**Point defects in crystals that contain cadmium: change in volume per atom, maximum atomic spin moment, distance to the site's neighbours and substitution energy**

For 8 point defects in crystals that contain cadmium, change in volume per atom, maximum atomic spin moment, distance to the site's neighbours and substitution energy were computed with PBEsol, using the unnamed plane-wave code, and are collected below.

| crystal | crystal structure | defect | change in volume (%) | max. spin moment of an atom (μB) | mean distance to neighbours (Å) | substitution energy (eV) |
|---|---|---|---|---|---|---|
| MgCdSiSnO6 | R3 | Au-doped, cell of 40 atoms | 3.2 | 0.43 | 2.310 | 7.879 |
| Mg2CdSeS2 | Cmc2_1 | Sb-doped, cell of 36 atoms | 1.5 | 0.30 | 2.771 | 3.990 |
| CdSe | wurtzite | Si-doped, cell of 36 atoms | -0.1 | 0.51 | 2.573 | 3.814 |
| Mg2CdSe3 | Cc | As-doped, cell of 36 atoms | 0.2 | 0.33 | 2.601 | 2.789 |
| CdS | zinc blende | Cr-doped, cell of 32 atoms | -1.2 | 3.23 | 2.352 | 1.388 |
| CdGeP2 | I-42d | V-doped, cell of 32 atoms | -0.3 | 0.85 | 2.282 | 0.405 |
| CdSiP2 | I-42d | Ti-doped, cell of 40 atoms | -0.5 | 1.13 | 2.443 | 0.173 |
| MnCdSe2 | Cm | S-doped, cell of 32 atoms | -0.8 | 4.02 | 2.479 | -0.258 |

Range of substitution energy: from -0.258 eV for S-doped MnCdSe2 up to 7.879 eV for Au-doped MgCdSiSnO6. On the whole, change in volume per atom and substitution energy rise together. Where the change in volume per atom is larger, the substitution energy is mostly higher too. An exception is Ti-doped CdSiP2 against Cr-doped CdS. Its change in volume per atom is larger (-0.5 % against -1.2 %), yet its substitution energy is lower (0.173 eV against 1.388 eV). Among the 3 crystals that contain magnesium, the mean substitution energy comes to 4.886 eV, while the others have a mean of 1.104 eV.

The defects are neutral, and their energies are for atoms exchanged with the pure elements.